This page gives calculated formation energy and shear modulus for 11 crystals that contain antimony. The calculations were done in SevenNet at the SevenNet-l3i5 level.

```
crystal      structure  formation energy (eV/atom)  shear modulus (GPa)
AlGa4Sb2As3         Cm                      -0.270                   25
Al2B2SbAs3          Cm                      -0.022                   33
AlGaSbAs          P3m1                      -0.274                   25
Sb2AsPO10           C2                      -1.483                   42
GaIn3Sb2P2        Fmm2                      -0.186                   23
InSbF6             R-3                      -2.300                    6
AlIn5Sb2As4       C222                      -0.226                   19
InB4Sb5             Cm                       0.396                   36
K2TaSbO6        P4/mmm                      -2.101                  113
Al8Sb3AsP4         R3m                      -0.380                   29
Ga5InSb3As3         Cm                      -0.217                   22
```

For these crystals, knowing the formation energy tells you little about the shear modulus.